For 8 sulfur-doped crystals, the maximum gap near the Fermi level and substitution energy were calculated at the PBEsol level in VASP. The results are tabulated below.

| crystal | crystal structure | defect | max. gap near the Fermi level (eV) | substitution energy (eV) |
|---|---|---|---|---|
| AgI | I4/mmm | S-doped, −0.8% biaxial strain in the (001) plane, cell of 32 atoms | 0.25 | 1.07 |
| Ge3Sn3N8 | R3 | S-doped, cell of 28 atoms | 0.34 | 1.88 |
| AgCl | R-3m | S-doped, +2.4% biaxial strain in the (111) plane, cell of 32 atoms | 0.62 | 1.04 |
| InAgSe2O8 | C2/m | S-doped, cell of 48 atoms | 0.81 | 1.56 |
| NaAgCl2 | P4/mmm | S-doped, cell of 32 atoms | 1.29 | 1.54 |
| B3PC6N2 | P1 | S-doped, cell of 48 atoms | 1.41 | 4.37 |
| AlN | zinc blende | S-doped, cell of 54 atoms | 3.03 | 3.39 |
| K4Br3Cl | Im-3m | S-doped, cell of 32 atoms | 3.44 | 3.13 |

Of all entries, S-doped K4Br3Cl had the largest maximum gap near the Fermi level (3.44 eV) and S-doped AgI the smallest (0.25 eV). As a rule, where the substitution energy was higher, the maximum gap near the Fermi level was larger too. Against the tendency, S-doped Ge3Sn3N8 shows a higher substitution energy than S-doped NaAgCl2 (1.88 eV vs. 1.54 eV), while its maximum gap near the Fermi level is smaller (0.34 eV vs. 1.29 eV). Averaged over the 4 crystals that contain silver, the maximum gap near the Fermi level was 0.74 eV. For the rest it was 2.05 eV. Each defect was neutral, and the pure elements served as the reservoir for exchanged atoms in the energies.